Calculations with PBE in VASP 6.6.1 were carried out for 12 crystals of two elements, and the resulting mean nearest-neighbour distance and density are collected below. Unlike the other values, the mean atomic mass was not calculated but taken from the formula.

```
crystal  structure  mean atomic mass (u)  mean nearest-neighbour distance (Å)  density (g/cm³)
Pt3Ir       P4/mmm                 194.4                                2.755             21.0
MoSi2       P6_422                  50.7                                2.569              6.2
LiAu3       I4/mmm                 149.5                                2.834             14.7
NiAs        Cmc2_1                  66.8                                2.427              7.6
Zr7Co6        R-3m                  76.3                                2.660              7.8
MgZn     CsCl type                  44.8                                2.861              4.1
NaAu     CsCl type                 110.0                                3.047              8.4
Ni3S4        Fd-3m                  43.5                                2.217              4.8
MnSe      wurtzite                  67.0                                2.571              4.2
TiAu4         I4/m                 167.1                                2.830             16.0
FeSn2       I4/mcm                  97.8                                2.753              8.5
MoC2        P6_222                  40.0                                2.143              7.6
```

- Of the crystals listed, NaAu has the largest mean nearest-neighbour distance, at 3.047 Å, and MoC2 the smallest, at 2.143 Å.
- The mean nearest-neighbour distance and the mean atomic mass tend to rise together, with a larger mean nearest-neighbour distance usually accompanied by a higher mean atomic mass.
- An exception is seen for MgZn and Zr7Co6: MgZn has the larger mean nearest-neighbour distance of the two (2.861 Å against 2.660 Å), yet its mean atomic mass is lower (44.8 u against 76.3 u).
- For NaAu, a larger mean nearest-neighbour distance is obtained than for Pt3Ir (3.047 Å against 2.755 Å). Even so, the mean atomic mass of NaAu (110.0 u) is lower than that of Pt3Ir (194.4 u), so this pair runs counter to the tendency as well.
- Nearly equal values of the mean nearest-neighbour distance are found for Pt3Ir and FeSn2 (2.755 Å, 2.753 Å), but the mean atomic mass is clearly different (194.4 u against 97.8 u).